# Calculated density, minimum direct gap and lattice parameter a for crystals of space group P-42m that contain nitrogen

The table lists the density, minimum direct gap and lattice parameter a of 8 crystals of space group P-42m that contain nitrogen. I calculated all values with LDA in CP2K 2026.2.

| crystal | density (g/cm³) | minimum direct gap (eV) | a (Å) |
|---|---|---|---|
| ScGa2InN4 | 5.758 | 1.96 | 4.6308 |
| YAl2InN4 | 5.015 | 2.03 | 4.6338 |
| Al2GaInN4 | 5.276 | 2.09 | 4.5307 |
| Al2InBN4 | 4.888 | 2.29 | 4.3456 |
| YAl2GaN4 | 4.607 | 2.74 | 4.5642 |
| ScAl2InN4 | 4.591 | 2.84 | 4.5478 |
| AlGaB2N4 | 4.505 | 3.37 | 3.9357 |
| ScAl2GaN4 | 4.117 | 3.52 | 4.4726 |

Of the crystals in the table, YAl2InN4 has the largest lattice parameter a, at 4.6338 Å, and AlGaB2N4 has the smallest lattice parameter a, at 3.9357 Å. Where the minimum direct gap is larger, the lattice parameter a is mostly smaller.

An exception to this is YAl2GaN4. Its minimum direct gap (2.74 eV) is larger than that of Al2GaInN4 (2.09 eV), yet its lattice parameter a (4.5642 Å) is larger than the 4.5307 Å of Al2GaInN4. Averaged over the 5 crystals that contain indium, the lattice parameter a is 4.5377 Å. For the rest it is 4.3242 Å.

I expect the volumes from LDA to be slightly smaller than measured, and the densities therefore slightly too high. Calculations of this kind do not show whether all of these crystals can be made, and some of them exist only on paper.